## Data set of distance to the site's neighbours, change in volume per atom and maximum gap near the Fermi level for point defects in crystals that contain indium

The table below contains 9 point defects in crystals that contain indium. For each of them it gives the distance to the site's neighbours, change in volume per atom and maximum gap near the Fermi level, which were calculated with r2SCAN using VASP.

```
crystal     crystal structure                      defect  mean distance to neighbours (Å)  change in volume (%)  max. gap near the Fermi level (eV)
InAs              zinc blende  Re-doped, cell of 32 atoms                            2.407                  −1.3                                0.38
ScZnInO4                  R3m   B-doped, cell of 28 atoms                            1.506                  −0.6                                2.26
AlInSbP                  P3m1  Zn-doped, cell of 36 atoms                            2.549                  −0.4                                0.33
Ga4InP5                   R3m                    8.33% Zn                            2.369                  −0.4                                1.60
Al2InSbAs2               Imm2  Ga-doped, cell of 30 atoms                            2.504                   0.0                                0.84
Y3Al2InN6                P31m                     8.33% O                            2.203                   0.1                                1.15
In2Ge2O7                 C2/m   H-doped, cell of 33 atoms                            1.561                   1.2                                2.90
AlIn5As4P2                 Pm  Te-doped, cell of 24 atoms                            2.861                   3.2                                0.55
Ga2In3P5                I-4m2                      20% Te                            2.821                  10.4                                0.75
```

The maximum gap near the Fermi level and the distance to the site's neighbours tend to run in opposite directions here: a larger maximum gap near the Fermi level usually comes with a smaller distance to the site's neighbours. Not every pair follows the trend. Te-doped AlIn5As4P2, whose maximum gap near the Fermi level is larger than that of Zn-doped AlInSbP (0.55 eV versus 0.33 eV), has a distance to the site's neighbours of 2.861 Å, which is larger than the 2.549 Å found for Zn-doped AlInSbP. H-doped In2Ge2O7 has the largest maximum gap near the Fermi level in this set, 2.90 eV, while Zn-doped AlInSbP has the smallest, 0.33 eV. If the table is split into the 3 crystals that contain arsenic and the rest, the mean maximum gap near the Fermi level is 0.59 eV for the first group and 1.50 eV for the second.